## Crystals of space group I-4: effective hole mass and band gap

The table below lists the effective hole mass and band gap of 9 crystals of space group I-4. All values were calculated with PBEsol in VASP.

| crystal | hole mass (mₑ) | band gap (eV) |
|---|---|---|
| MgZnCd2Te4 | 0.22 | 1.17 |
| Ga4InN5 | 0.29 | 1.15 |
| GaAg2BS4 | 0.76 | 1.57 |
| TiSnS4 | 0.77 | 0.89 |
| Na2HgI4 | 0.83 | 2.23 |
| Y2AlGaN4 | 1.13 | 2.56 |
| KLaZrTiO6 | 1.23 | 2.65 |
| YAlGa2N4 | 1.73 | 2.01 |
| LaHf2TaO8 | 2.19 | 3.87 |

In most cases, a larger band gap was accompanied by a larger effective hole mass. This did not hold for MgZnCd2Te4 and TiSnS4. The band gap of MgZnCd2Te4, 1.17 eV, exceeded that of TiSnS4, 0.89 eV, but the effective hole mass of MgZnCd2Te4 was smaller, at 0.22 mₑ against 0.77 mₑ. The band gap was largest for LaHf2TaO8, at 3.87 eV, and smallest for TiSnS4, at 0.89 eV.